### Band gap, density and mean nearest-neighbour distance in crystals that contain strontium

This table covers 6 crystals that contain strontium. Its columns hold the band gap, density and mean nearest-neighbour distance, which we obtain from r2SCAN calculations in the unnamed plane-wave code.

| crystal | structure | band gap (eV) | density (g/cm³) | mean nearest-neighbour distance (Å) |
|---|---|---|---|---|
| SrGaGeH | P3m1 | 0.857 | 5.00 | 2.110 |
| Sr2ZnCu2S2O2 | I4/mmm | 1.276 | 5.44 | 2.310 |
| BaSrTi2O6 | I4mm | 2.253 | 5.55 | 2.077 |
| Ba2SrPt3Sb3 | R32 | 0.000 | 8.36 | 2.930 |
| SrMgCu2P2 | P-3m1 | 0.000 | 4.71 | 2.532 |
| SrCaSn2O6 | Fm-3m | 2.396 | 5.81 | 2.187 |

Where the mean nearest-neighbour distance is larger, the band gap tends to be smaller. Compare Sr2ZnCu2S2O2 and SrGaGeH. The mean nearest-neighbour distance of Sr2ZnCu2S2O2 is larger, 2.310 Å against 2.110 Å, but its band gap is larger: 1.276 eV against 0.857 eV. Splitting the table, we find a mean band gap of 1.975 eV among the 3 crystals that contain oxygen and 0.286 eV among the remaining ones.